**Table of effective electron mass, band gap and formation energy, crystals of space group Amm2 that contain iodine**

For 7 crystals of space group Amm2 that contain iodine I calculated effective electron mass, band gap and formation energy with PBEsol. The runs were done in VASP 6.6.1, and the results are in the table. The average atomic mass column is taken from the chemical formula, not computed.

```
crystal     electron mass (mₑ)  band gap (eV)  mean atomic mass (u)  formation energy (eV/atom)
Ag5PS4I2                  0.19            1.0                 79.36                       −0.22
CsRbAg4I6                 0.26            2.2                117.60                       −0.81
Tl2ICl                    0.32            1.4                142.78                       −0.82
CsAg2IBrCl                0.33            2.1                 98.48                       −0.90
KTlPb2I6                  0.37            2.1                141.93                       −0.97
K2PtI3Br                  0.55            1.1                104.84                       −1.09
K2PtIBr3                  0.61            1.2                 91.41                       −1.19
```

The formation energy of Ag5PS4I2 is the highest in the set (−0.22 eV/atom), and that of K2PtIBr3 is the lowest (−1.19 eV/atom). Formation energy and effective electron mass put the crystals in exactly opposite orders. 3 of the crystals contain potassium. Their mean formation energy is −1.08 eV/atom, compared with −0.69 eV/atom for the rest.